# Crystals that contain magnesium: calculated minimum optical phonon frequency, transverse speed of sound and bulk modulus

Below are calculated values of the minimum optical phonon frequency, transverse speed of sound and bulk modulus for 8 crystals that contain magnesium. The method is PET-OMat-S, and the program is UPET.

<table>
<tr><th>crystal</th><th>structure</th><th>min. optical phonon at Γ (cm⁻¹)</th><th>transverse speed of sound (km/s)</th><th>bulk modulus (GPa)</th></tr>
<tr><td>BaCaMg4Sb4</td><td>P2/m</td><td>61.13</td><td>2.382</td><td>36.9</td></tr>
<tr><td>Mg2Cd3TeS4</td><td>I-4m2</td><td>29.84</td><td>2.013</td><td>49.0</td></tr>
<tr><td>Mg5ZnSe5S</td><td>Pm</td><td>45.88</td><td>2.283</td><td>47.1</td></tr>
<tr><td>CaLi4MgSi2</td><td>R3m</td><td>109.36</td><td>3.584</td><td>31.1</td></tr>
<tr><td>Mg3Ag2S4</td><td>P-43m</td><td>55.75</td><td>2.083</td><td>50.3</td></tr>
<tr><td>Mg2NbAlS6</td><td>R3</td><td>101.86</td><td>2.641</td><td>50.5</td></tr>
<tr><td>Mg2CdHgTe4</td><td>Cm</td><td>23.85</td><td>1.533</td><td>35.1</td></tr>
<tr><td>MgHgSe2</td><td>P3m1</td><td>36.61</td><td>1.650</td><td>43.3</td></tr>
</table>

At the top of the range in transverse speed of sound stands CaLi4MgSi2, with 3.584 km/s. At the bottom stands Mg2CdHgTe4, with 1.533 km/s. The table shows a link between the two properties. A higher transverse speed of sound mostly comes with a higher minimum optical phonon frequency. The tendency fails for Mg2Cd3TeS4 and MgHgSe2. Of the two, Mg2Cd3TeS4 has the higher transverse speed of sound, with 2.013 km/s against 1.650 km/s. But the minimum optical phonon frequency of Mg2Cd3TeS4 is lower: 29.84 cm⁻¹ against 36.61 cm⁻¹.